**Crystals that contain carbon: elastic constant C44 and mean nearest-neighbour distance**

Calculations with MACE-MPA-0 in MACE provided the elastic constant C44 and mean nearest-neighbour distance of the 11 crystals that contain carbon in the table. The mean atomic mass in the table is determined by the composition alone and is not an output of the calculations.

| crystal | C44 (GPa) | mean nearest-neighbour distance (Å) | mean atomic mass (u) |
|---|---|---|---|
| Hf4ZnPbC2 (P-6m2) | 74.49 | 2.4639 | 126 |
| Sb2CS (P6_3/mmc) | 62.38 | 2.6028 | 72 |
| Zr2HfCN2 (P3m1) | 177.27 | 2.2919 | 67 |
| Ti3Ta3Al2C4 (P-3m1) | 127.96 | 2.2580 | 66 |
| TaNb3C4 (R-3m) | 219.52 | 2.2394 | 63 |
| TiMoCN (P4mm) | 99.78 | 2.0705 | 42 |
| Ti3Nb2C2N3 (R3m) | 185.55 | 2.1618 | 40 |
| Ti4CN3 (P-3m1) | 121.61 | 2.1206 | 31 |
| NbSi3C4 (P-4m2) | 56.59 | 1.9204 | 28 |
| Si4GeC5 (I-4) | 212.79 | 1.9090 | 25 |
| CaPCN (R3m) | 2.07 | 1.6575 | 24 |

TaNb3C4 has the highest elastic constant C44 of all entries, 219.52 GPa, while CaPCN has the lowest elastic constant C44, 2.07 GPa. The data give no indication of a systematic dependence of the elastic constant C44 on the mean nearest-neighbour distance. With mean nearest-neighbour distance values of 1.9204 Å and 1.9090 Å, NbSi3C4 and Si4GeC5 are nearly identical in this respect, yet their elastic constant C44 values, 56.59 GPa and 212.79 GPa, differ clearly.